The table below lists maximum zone-centre phonon frequency without LO shift, elastic constant C12, shear modulus and elastic constant C44 for 8 crystals that contain vanadium, all calculated at the PET-MAD-S 1.6 level with UPET 0.3.1.

```
crystal      structure  max. phonon at Γ, no LO shift (cm⁻¹)  C12 (GPa)  shear modulus (GPa)  C44 (GPa)
TaVRu2          P4/mmm                                 287.2     110.76                62.15         47
V3ZnCu3Pd         P4mm                                 288.9     136.19                58.61         94
V2SeS            P-6m2                                 348.1      74.55                94.98        140
V2W        cubic Laves                                 396.6     143.35                78.82         71
Ta2VN3             R32                                 622.6     210.98               215.73        206
Hf2VCN2           P3m1                                 641.6     142.63               152.26        176
V2SiS2N2         P-6m2                                 973.8     133.73               139.52        138
VInSi2O8         I-4m2                                1073.8      94.14                85.29         64
```

Ranked by shear modulus, Ta2VN3 stands at the top with 215.73 GPa and V3ZnCu3Pd at the bottom with 58.61 GPa. As a rule, a higher elastic constant C44 goes along with a higher shear modulus in this table. For V3ZnCu3Pd and VInSi2O8, things go the other way: V3ZnCu3Pd leads in elastic constant C44 with 94 GPa against 64 GPa, but its shear modulus is lower, at 58.61 GPa compared with 85.29 GPa. On average, the shear modulus comes to 169.17 GPa for the 3 crystals that contain nitrogen, against 75.97 GPa for the rest.